Calculations with PBE0@PBE in GPAW gave the ionisation energy, electron affinity and band gap of 10 films that contain germanium, which are collected in the table. The structures used were those relaxed previously with r2SCAN, a separate method.

```
crystal         crystal structure              film  ionisation energy (eV)  electron affinity (eV)  band gap (eV)
Ge6TeSe5(010)                  Cm            17.8 Å                     5.4                     3.8           1.58
Si2Ge3Sn(010)                Imm2   6.1 Å, H-capped                     4.9                     2.6           2.33
SiGe5(010)                   Imm2  18.2 Å, H-capped                     4.9                     3.1           1.83
Si5Ge(100)                   Imm2   5.8 Å, H-capped                     5.5                     2.7           2.86
SiGeO4(100)                  Cmmm            15.3 Å                     9.7                     4.1           5.65
ZrGeTe4(110)               Cmc2_1            11.6 Å                     5.3                     3.7           1.62
MgGeO2(001)                  Pnma            10.1 Å                     6.3                     3.0           3.29
Ge2N2O(110)                Cmc2_1             9.8 Å                     7.9                     3.6           4.23
CaGaGeH(11-20)               P3m1             8.3 Å                     4.6                     2.9           1.71
SiGe(100)                    Ama2   3.9 Å, H-capped                     5.7                     2.2           3.49
```

In general, the ionisation energy is higher where the band gap is larger. Against the tendency, Si2Ge3Sn(010) shows a larger band gap than Ge6TeSe5(010) (2.33 eV against 1.58 eV) together with a lower ionisation energy (4.9 eV against 5.4 eV).

Of the crystals listed, 3 contain oxygen. Their mean ionisation energy is 8.0 eV, while that of the others is 5.2 eV. The ionisation energy ranges from 4.6 eV for CaGaGeH(11-20) to 9.7 eV for SiGeO4(100).